Table: density and Fermi velocity for crystals of three elements

For 10 crystals of three elements we calculated the density and Fermi velocity with MS-PBEl in VASP, and the results are in the table below.

| crystal | structure | density (g/cm³) | mean Fermi velocity (×10⁵ m/s) |
|---|---|---|---|
| NbAlN2 | P3m1 | 5.10 | 3.113 |
| CdSnS2 | P4/mmm | 5.41 | 6.762 |
| CoNiSe2 | R-3m | 6.28 | 2.209 |
| NbGaN2 | P3m1 | 6.31 | 3.908 |
| ZrTiN2 | P-6m2 | 6.38 | 4.210 |
| CoNiO2 | R-3m | 6.46 | 3.963 |
| Nb2GaC | R-3m | 7.63 | 4.913 |
| WMoN2 | P3m1 | 10.91 | 3.767 |
| Hf2GaC | R-3m | 11.36 | 6.386 |
| RuWN2 | P3m1 | 11.45 | 3.721 |

Of all crystals in the table, RuWN2 has the highest density (11.45 g/cm³) and NbAlN2 the lowest density (5.10 g/cm³). For these crystals, knowing the density tells you little about the Fermi velocity. For CoNiSe2 and ZrTiN2 the density is nearly the same (6.28 g/cm³ vs. 6.38 g/cm³), but the Fermi velocity differs noticeably (2.209 ×10⁵ m/s vs. 4.210 ×10⁵ m/s).